Calculated band gap, volume per atom and effective hole mass of crystals that contain iodine

Calculated with PBEsol in VASP, the band gap, volume per atom and effective hole mass of 11 crystals that contain iodine are summarized in the following table.

```
crystal                band gap (eV)  volume per atom (Å³)  hole mass (mₑ)
Na2IBrO6 (P2_1)                3.881                 15.29            2.48
Rb2CdI4 (I4/mmm)               1.618                 44.43            1.38
Li2CuI3 (P-3m1)                1.624                 24.35            0.89
Li4H8I2BrClO4 (Pm)             3.998                 13.30            0.86
Cs2Mg2I3Br2Cl (Pm)             3.533                 35.81            0.77
Cs2GeSnI4Br2 (Pmmm)            0.916                 40.05            0.32
AgAuHg2Te2I2 (Pmc2_1)          0.577                 32.54            0.25
LiAuI2 (R3m)                   0.521                 31.88            0.20
CsGeI2Cl (Pmm2)                0.671                 37.64            0.09
Li2SnPbI6 (P4/mmm)             0.479                 46.52            0.05
Tl2SnPbI6 (P4/mmm)             0.443                 45.96            0.04
```

The volume per atom ranges from 13.30 Å³ for Li4H8I2BrClO4 to 46.52 Å³ for Li2SnPbI6. A larger volume per atom mostly goes together with a smaller band gap. One departure from this trend involves Rb2CdI4 and LiAuI2: although the volume per atom of Rb2CdI4 is larger (44.43 Å³ versus 31.88 Å³), its band gap, 1.618 eV, is larger than that of LiAuI2, 0.521 eV. Nor does the tendency hold for Cs2GeSnI4Br2 and AgAuHg2Te2I2. Here the volume per atom of Cs2GeSnI4Br2, 40.05 Å³, is larger than the 32.54 Å³ of AgAuHg2Te2I2, but the corresponding band gap values are 0.916 eV and 0.577 eV, so the band gap of Cs2GeSnI4Br2 is larger. The 3 crystals that contain tin have a mean volume per atom of 44.18 Å³, compared with 29.41 Å³ for the rest.